For 6 crystals with the Heusler structure that contain arsenic, the band gap, density and lattice parameter a were calculated with r2SCAN. The calculations were performed with VASP, and the results are collected in the table.

| crystal | band gap (eV) | density (g/cm³) | a (Å) |
|---|---|---|---|
| NaLi2As | 1.67 | 2.86 | 6.377 |
| Ba2AuAs | 0.83 | 7.15 | 7.978 |
| Sr2AuAs | 0.75 | 6.72 | 7.616 |
| LiRh2As | 0.00 | 9.38 | 5.884 |
| Mg2AuAs | 0.00 | 7.20 | 6.662 |
| Ru2SiAs | 0.00 | 9.44 | 5.988 |

Where the band gap is larger, the density is mostly lower. Counter to this tendency, the density of Ba2AuAs (7.15 g/cm³) is higher than that of Sr2AuAs (6.72 g/cm³), even though the band gap of Ba2AuAs is larger (0.83 eV vs 0.75 eV).